Computed shear modulus, volume per atom and longitudinal speed of sound of crystals that contain silver

This table collects calculated values of shear modulus, volume per atom and longitudinal speed of sound for 7 crystals that contain silver. The calculations used PBEsol as implemented in VASP.

| crystal | shear modulus (GPa) | volume per atom (Å³) | longitudinal speed of sound (km/s) |
|---|---|---|---|
| Ga2CuAgSe4 (I-4) | 24.04 | 22.890 | 4.1 |
| AgGaS2 (P3m1) | 25.39 | 18.341 | 4.7 |
| Ca2AgPd2 (Immm) | 26.12 | 21.245 | 4.1 |
| Sc2CuAg (P4/mmm) | 35.97 | 18.070 | 4.9 |
| AlCuAg (Imm2) | 37.71 | 14.127 | 4.8 |
| CoAg (WC type) | 54.12 | 13.762 | 4.8 |
| Ta7Ag (Im-3m) | 65.42 | 17.423 | 4.2 |

The volume per atom is largest for Ga2CuAgSe4 (22.890 Å³). It is smallest for CoAg (13.762 Å³). Crystals with a higher shear modulus tend to have a smaller volume per atom. The tendency does not hold for Ca2AgPd2 and AgGaS2. Although the shear modulus is higher for Ca2AgPd2, at 26.12 GPa compared with 25.39 GPa, its volume per atom of 21.245 Å³ is larger than the 18.341 Å³ of AgGaS2.